## Density and volume per atom of crystals that contain boron

I ran LDA calculations in VASP for 10 crystals that contain boron. The table gives their density and volume per atom. The mean atomic mass is simply taken from the composition.

```
crystal    structure  density (g/cm³)  mean atomic mass (u)  volume per atom (Å³)
BH3           P2_1/c             0.78                     3                  7.40
NaB        rock salt             1.59                    17                 17.62
MgB2          P6/mmm             2.78                    15                  9.15
BN          wurtzite             3.57                    12                  5.77
ScB2          P6/mmm             3.83                    22                  9.62
ZrB           P4/mmm             5.23                    51                 16.19
ZrB2          P6/mmm             6.31                    38                  9.90
BBi      zinc blende             9.21                   110                 19.82
HfB        rock salt            11.68                    95                 13.46
WB              Cmcm            15.94                    97                 10.14
```

Crystals with a larger volume per atom mostly have a higher mean atomic mass as well. It is a tendency, not a strict rule. Compare NaB with WB. NaB has the larger volume per atom of the two, 17.62 Å³ against 10.14 Å³. Its mean atomic mass is still lower, 17 u against 97 u.